Density of states near the Fermi level, formation energy and density of crystals that contain phosphorus

For 11 crystals that contain phosphorus, the density of states near the Fermi level, formation energy and density were calculated with rev-vdW-DF2 in VASP and are given in the table.

```
crystal     structure  DOS within 0.2 eV of the Fermi level (states/eV per atom)  formation energy (eV/atom)  density (g/cm³)
NiPTe3           C2/m                                                       0.64                     −0.0061            6.332
CrPI              R3m                                                       0.62                      0.0205            5.212
Nb2P3           P-6m2                                                       0.60                     −0.7428            5.526
Mn2BiP2      P6_3/mmc                                                       0.76                      0.1082            7.470
Al2PI           P-6m2                                                       0.37                     −0.1629            3.253
Co2P2Se3S3         R3                                                       0.21                     −0.2911            4.521
ScInPI          P-6m2                                                       0.35                     −0.7492            4.267
TaWP2I2         P-6m2                                                       0.83                      0.1591            8.848
TaP           WC type                                                       0.15                     −0.9585           11.139
AlGaSbP           R3m                                                       0.04                     −0.2221            4.125
CrPI            P-6m2                                                       0.62                     −0.0902            4.822
```

Density of states near the Fermi level and formation energy tend to rise together in this table. An exception: ScInPI, with density of states near the Fermi level 0.35 states/eV per atom, has a formation energy of −0.7492 eV/atom, while AlGaSbP, with density of states near the Fermi level 0.04 states/eV per atom, has −0.2221 eV/atom. So ScInPI has the higher density of states near the Fermi level, but its formation energy is lower. Of all entries, TaWP2I2 has the highest formation energy, at 0.1591 eV/atom, and TaP the lowest, at −0.9585 eV/atom.